### Point defects in crystals that contain oxygen: gap between filled and empty levels and maximum atomic spin moment

We run HSE06@PBE calculations in GPAW on 7 point defects in crystals that contain oxygen and collect their gap between filled and empty levels and maximum atomic spin moment in the table below. We don't relax the structures in these runs. That step uses PBE, a different method, and happens first.

```
crystal	crystal structure	defect	gap between filled and empty levels (eV)	max. spin moment of an atom (μB)
ZrHfO4	Pban	Hf vacancy, cell of 23 atoms	1.7	0.4
ZrO2	I4_1/amd	Zr vacancy, cell of 29 atoms	2.1	0.4
TeO3	R-3c	N-doped, cell of 32 atoms	1.8	0.3
Au2O3	Fdd2	16.7% N	2.2	0.3
Li2MgPbP2O8	P-3	4.17% N	2.2	0.3
Y2TaNbO8	C2	6.25% N	2.0	0.2
AlBi3O6	R3	Sn-doped, cell of 30 atoms	1.0	0.2
```

We find no clear link between maximum atomic spin moment and gap between filled and empty levels across this table.